We consider 13 crystals that contain oxygen. Their minimum optical phonon frequencies were calculated at the r2SCAN level with VASP 6.6.1 and are listed in the table. The mean atomic mass in the table is not a result of the calculations but follows directly from the formula.

| crystal | structure | min. optical phonon at Γ (cm⁻¹) | mean atomic mass (u) |
|---|---|---|---|
| Ag3NO4 | P-43n | -53.3 | 50.20 |
| BaSnSO6 | F-43m | -136.1 | 42.68 |
| Cu2O | antifluorite | -312.0 | 47.70 |
| ScAlO3 | P6_3/mmc | -71.5 | 23.99 |
| CsO | Immm | 69.7 | 74.45 |
| K2GaBO4 | F-43m | -210.4 | 27.84 |
| BiO2 | C2/c | 56.7 | 80.33 |
| MoTeO6 | P4mm | -116.0 | 39.94 |
| Gd2SeO2 | P-3m1 | 103.6 | 85.09 |
| GaInCu2O4 | C2/m | 103.2 | 46.95 |
| Ag2O | Pn-3m | 45.4 | 77.25 |
| Lu2O3 | P-3m1 | 99.0 | 79.59 |
| Cr3GaO | Pm-3m | -102.6 | 48.34 |

A higher mean atomic mass is mostly accompanied by a higher minimum optical phonon frequency in this set, though not in every case. Compared with ScAlO3, Cu2O has a higher mean atomic mass (47.70 u versus 23.99 u) but a minimum optical phonon frequency that is lower (-312.0 cm⁻¹ versus -71.5 cm⁻¹), contrary to the general tendency. The mean atomic mass hardly distinguishes Cu2O from Cr3GaO, with 47.70 u and 48.34 u. Their minimum optical phonon frequencies, however, are -312.0 cm⁻¹ and -102.6 cm⁻¹.

Where a phonon frequency in the table is negative, it should be read as an imaginary frequency. This means that the structure is not stable in the form considered. Calculations of this kind do not show whether all of these crystals can be made, and some of them exist only on paper.